### Films with (100) faces that contain sulfur and their calculated band gap and ionisation energy

Below are the band gap and ionisation energy of 8 films with (100) faces that contain sulfur. They were calculated with PBE0@PBE. The program was GPAW. The geometries come from an earlier relaxation with PBEsol, a separate method.

```json
[
  {"crystal": "In2TeS(100)", "crystal structure": "Pmn2_1", "film": "8.4 Å", "band gap (eV)": 2.08, "ionisation energy (eV)": 6.050},
  {"crystal": "KLiZnS2(100)", "crystal structure": "I-4m2", "film": "5.9 Å", "band gap (eV)": 3.06, "ionisation energy (eV)": 5.629},
  {"crystal": "K2S3(100)", "crystal structure": "Cmc2_1", "film": "14.3 Å", "band gap (eV)": 3.16, "ionisation energy (eV)": 5.803},
  {"crystal": "ZnCd2SeS2(100)", "crystal structure": "I-4m2", "film": "8.1 Å", "band gap (eV)": 3.19, "ionisation energy (eV)": 6.729},
  {"crystal": "MgZn4S5(100)", "crystal structure": "I-4", "film": "8.6 Å", "band gap (eV)": 3.55, "ionisation energy (eV)": 7.182},
  {"crystal": "Zn3SeS2(100)", "crystal structure": "Imm2", "film": "5.8 Å", "band gap (eV)": 4.07, "ionisation energy (eV)": 7.045},
  {"crystal": "Li3PS4(100)", "crystal structure": "I-42m", "film": "5.5 Å", "band gap (eV)": 4.61, "ionisation energy (eV)": 6.810},
  {"crystal": "CsCSN(100)", "crystal structure": "Pnma", "film": "4.0 Å", "band gap (eV)": 5.97, "ionisation energy (eV)": 6.983}
]
```

As a rule, a higher ionisation energy goes with a larger band gap in this table. MgZn4S5(100) and Li3PS4(100) form an exception. MgZn4S5(100) has the higher ionisation energy of the two, with 7.182 eV against 6.810 eV. Its band gap, however, is smaller, with 3.55 eV against 4.61 eV.